## Minimum direct gap and volume per atom for a set of crystals that contain sulfur

Below you will find 10 crystals that contain sulfur, together with their minimum direct gap and volume per atom. These numbers were calculated using GPAW and RPBE+D3.

| crystal | structure | minimum direct gap (eV) | volume per atom (Å³) |
|---|---|---|---|
| In2SeS | P-3m1 | 0.524 | 28.657 |
| Sb2Te2S | R3m | 0.585 | 29.855 |
| Bi2Te2S | R3m | 0.790 | 32.001 |
| GaInS2 | P6_3mc | 0.926 | 24.612 |
| Ga2SeS | P-3m1 | 1.116 | 23.985 |
| Zn2SeS | P-4m2 | 1.750 | 21.184 |
| ZnS | wurtzite | 2.363 | 19.629 |
| Li3PS4 | I-42m | 2.913 | 19.182 |
| Mg2SeS | P-4m2 | 3.058 | 24.175 |
| MgS | rock salt | 3.947 | 17.479 |

The volume per atom and the minimum direct gap tend to move in opposite directions in this table, although not without exception. Not every pair follows this. The minimum direct gap of Bi2Te2S (0.790 eV) is larger than that of In2SeS (0.524 eV), even though Bi2Te2S has a larger volume per atom, 32.001 Å³ against 28.657 Å³. Although GaInS2 and Mg2SeS are almost level in volume per atom (24.612 Å³ against 24.175 Å³), the minimum direct gap of GaInS2 is 0.926 eV and that of Mg2SeS is 3.058 eV.